The table lists volume per atom and minimum optical phonon frequency for 16 crystals that contain antimony. All values are calculated with PET-OMat-S+D3(BJ) in UPET.

```
crystal              volume per atom (Å³)  min. optical phonon at Γ (cm⁻¹)
InSb3Te3Se3 (R3m)                    28.6                               22
CrSbO4 (Cmcm)                        12.5                              107
TaMo2SbO11 (R3m)                     15.6                              -58
Al3Ga2InSb6 (Pm)                     29.9                               34
Bi3Sb5 (R3m)                         32.1                               30
SnBi2Sb2Te7 (P-3m1)                  32.5                               18
InSb3Te4Se2 (Cm)                     29.5                               22
TaSbO5 (I4mm)                        18.7                             -153
GeSnSb4Se8 (Cm)                      26.2                               35
GaIn4Sb2P3 (Cm)                      27.7                               31
Ca2SbI (P3m1)                        37.6                               50
BiSbTe3 (Cm)                         33.0                               41
GaSb3Te4Se2 (Pm)                     28.1                               41
AlIn4Sb2P3 (Cm)                      27.6                               32
In2BiSbTe6 (Cm)                      31.1                               31
AlIn2SbAs2 (P3m1)                    28.5                               36
```

No clear link between minimum optical phonon frequency and volume per atom appears here. In this table, a negative phonon frequency stands for an imaginary one, which shows that the structure is unstable as given.